Calculated maximum gap near the Fermi level and substitution energy of point defects in crystals that contain yttrium

The table below lists the maximum gap near the Fermi level and substitution energy of 12 point defects in crystals that contain yttrium, as calculated with PBEsol in GPAW 26.7.0.

| crystal | crystal structure | defect | max. gap near the Fermi level (eV) | substitution energy (eV) |
|---|---|---|---|---|
| Y2O3 | R-3c | La-doped, cell of 30 atoms | 4.23 | 0.677 |
| YScTa2O8 | P2 | Nb-doped, cell of 24 atoms | 3.73 | 0.428 |
| YTaO4 | P2/c | Nb-doped, cell of 24 atoms | 3.66 | 0.337 |
| YIO | – | N-doped, sheet, cell of 24 atoms | 3.47 | 5.539 |
| LaYNb2O8 | C2 | Sn-doped, cell of 24 atoms | 3.46 | 6.393 |
| YVO4 | I4_1/amd | Hf-doped, cell of 36 atoms | 2.96 | 1.627 |
| YNbO4 | P2/c | Mo-doped, cell of 24 atoms | 2.44 | 3.303 |
| Na3CaYSe4 | P-43m | Sr-doped, cell of 36 atoms | 2.42 | 1.137 |
| Y3InN4 | R-3m | Zr-doped, cell of 32 atoms | 0.74 | -0.141 |
| YSc2AlN4 | P2/m | Sr-doped, cell of 32 atoms | 0.35 | 4.666 |
| Y2CoAgBi2 | R3m | Zr-doped, cell of 24 atoms | 0.28 | 1.229 |
| CaY2Te2Se2 | P2/m | Bi-doped, cell of 28 atoms | 0.24 | 3.299 |

Of the crystals listed, Sn-doped LaYNb2O8 has the highest substitution energy, 6.393 eV, and Zr-doped Y3InN4 has the lowest substitution energy, -0.141 eV. Within this set, the substitution energy cannot be inferred from the maximum gap near the Fermi level in any clear way. The defects are neutral, and their energies refer to atoms exchanged with the pure elements.